Fermi velocity, mean nearest-neighbour distance, density of states near the Fermi level and density of crystals of space group P3m1

The table below lists the Fermi velocity, mean nearest-neighbour distance, density of states near the Fermi level and density of 13 crystals of space group P3m1, all calculated with PBE in SIESTA. With PBE, volumes tend to come out slightly larger than measured, and densities accordingly slightly too low.

| crystal | mean Fermi velocity (×10⁵ m/s) | mean nearest-neighbour distance (Å) | DOS within 0.2 eV of the Fermi level (states/eV per atom) | density (g/cm³) |
|---|---|---|---|---|
| CdPdPtSb | 7.861 | 2.76 | 0.46 | 10.664 |
| CuAgSnBi | 8.219 | 2.75 | 0.40 | 8.826 |
| CuAuSnBi | 7.847 | 2.74 | 0.44 | 10.564 |
| NaPdPtSb | 4.928 | 2.74 | 0.56 | 8.640 |
| Ti2AlCu | 2.568 | 2.70 | 0.60 | 4.918 |
| Cu2AgIr | 4.866 | 2.62 | 0.67 | 12.473 |
| AlCuPt | 6.851 | 2.59 | 0.45 | 10.995 |
| NiPtAsI | 3.390 | 2.57 | 0.62 | 9.493 |
| AlCoCu | 2.521 | 2.51 | 0.86 | 6.605 |
| NbMoSiC | 2.649 | 2.31 | 0.72 | 7.126 |
| TaWC | 6.611 | 2.16 | 0.33 | 15.677 |
| GaCuO2 | 1.389 | 1.93 | 0.45 | 5.413 |
| MgCuNF | 1.231 | 1.90 | 1.18 | 3.563 |

- The density of states near the Fermi level ranges from 0.33 states/eV per atom for TaWC up to 1.18 states/eV per atom for MgCuNF.
- If we order the crystals by Fermi velocity, the density of states near the Fermi level mostly decreases along the list, so a higher Fermi velocity tends to come with a lower density of states near the Fermi level.
- One exception is Cu2AgIr compared with GaCuO2. Its Fermi velocity of 4.866 ×10⁵ m/s exceeds the 1.389 ×10⁵ m/s of GaCuO2, while its density of states near the Fermi level of 0.67 states/eV per atom is higher than the 0.45 states/eV per atom of GaCuO2.